This table gives calculated values of the band gap, ionisation energy and electron affinity for 6 films with (010) faces. All calculations were carried out with PBEsol+D3 in SIESTA. The crystal structures had been relaxed with r2SCAN before these calculations were carried out.

<table>
<tr><th>crystal</th><th>crystal structure</th><th>film</th><th>band gap (eV)</th><th>ionisation energy (eV)</th><th>electron affinity (eV)</th></tr>
<tr><td>Mg3ZnCd2Te6(010)</td><td>Cm</td><td>20.4 Å</td><td>1.725</td><td>5.4</td><td>3.720</td></tr>
<tr><td>Zn5HgTe6(010)</td><td>Cm</td><td>6.5 Å</td><td>1.680</td><td>5.2</td><td>3.553</td></tr>
<tr><td>GaIn4Sb3As2(010)</td><td>Cm</td><td>4.4 Å</td><td>1.329</td><td>4.9</td><td>3.547</td></tr>
<tr><td>La3SiI5(010)</td><td>P-1</td><td>8.7 Å</td><td>0.556</td><td>4.0</td><td>3.470</td></tr>
<tr><td>LaAsTe(010)</td><td>Pnma</td><td>8.3 Å</td><td>0.685</td><td>4.1</td><td>3.394</td></tr>
<tr><td>Al2PN(010)</td><td>Cm</td><td>10.4 Å</td><td>2.370</td><td>5.5</td><td>3.139</td></tr>
</table>

Ranking the crystals by ionisation energy gives precisely the same order as ranking them by band gap. The highest ionisation energy here is that of Al2PN(010), 5.5 eV, and the lowest is found for La3SiI5(010), 4.0 eV.